Mean nearest-neighbour distance and surface energy of films that contain copper

Listed here are 21 films that contain copper with their mean nearest-neighbour distance and surface energy. The values come from calculations with PET-OMat-S, run in UPET.

\begin{tabular}{lrrrr}
\hline
crystal & crystal structure & film & mean nearest-neighbour distance (Å) & surface energy (J/m²) \\
\hline
TiCu(001) & P4/nmm & 5.9 Å & 2.5782 & 2.417 \\
CoNiCu(010) & Imm2 & 9.0 Å & 2.4526 & 2.175 \\
Ni2Cu5(11-20) & R-3m & 6.3 Å & 2.4402 & 1.939 \\
Ni2CuIr(110) & Pmmm & 6.3 Å & 2.5219 & 1.910 \\
ZnCu4(110) & I4/m & 8.2 Å & 2.4937 & 1.695 \\
Al4CuRu(100) & I422 & 9.0 Å & 2.5199 & 1.563 \\
Al2CoCu(100) & Pmn2\_1 & 6.2 Å & 2.4568 & 1.400 \\
Al2Cu(100) & I4/mcm & 12.2 Å & 2.5143 & 1.234 \\
Ni2CuSn(100) & Ama2 & 6.4 Å & 2.5651 & 1.195 \\
AlCuAg2(11-20) & P3m1 & 5.7 Å & 2.5368 & 0.972 \\
Mg2Cu2SnSb(100) & Pmn2\_1 & 6.5 Å & 2.6242 & 0.821 \\
Ga2Cu(001) & P4/mmm & 5.8 Å & 2.6458 & 0.762 \\
SrCuSb(11-20) & P6\_3/mmc & 4.5 Å & 2.6895 & 0.663 \\
CuO(101) & P4\_2/mmc & 5.0 Å & 1.8558 & 0.547 \\
Cu3SbSe4(100) & I-42m & 5.6 Å & 2.3827 & 0.477 \\
CrCuSe2(11-20) & R3m & 5.5 Å & 2.3926 & 0.476 \\
GaCuS2(110) & I-42d & 7.6 Å & 2.2503 & 0.417 \\
CuAuSb2(10-10) & P-3m1 & 14.8 Å & 2.6934 & 0.361 \\
CuSe2(100) & Pnnm & 5.0 Å & 2.3653 & 0.360 \\
AlCuTe2(110) & I-42d & 10.8 Å & 2.5765 & 0.324 \\
CuAgBr2(11-20) & R3m & 4.2 Å & 2.4381 & 0.057 \\
\hline
\end{tabular}

Of the crystals listed, TiCu(001) has the highest surface energy, 2.417 J/m², and CuAgBr2(11-20) the lowest, 0.057 J/m². The mean nearest-neighbour distance gives little guide to the surface energy here.

Split by whether they contain nickel, the crystals give mean surface energies of 1.805 J/m² for the 4 that do and 0.856 J/m² for the others. Similar mean nearest-neighbour distance does not imply similar surface energy: TiCu(001) (2.5782 Å, 2.417 J/m²) and AlCuTe2(110) (2.5765 Å, 0.324 J/m²) show this.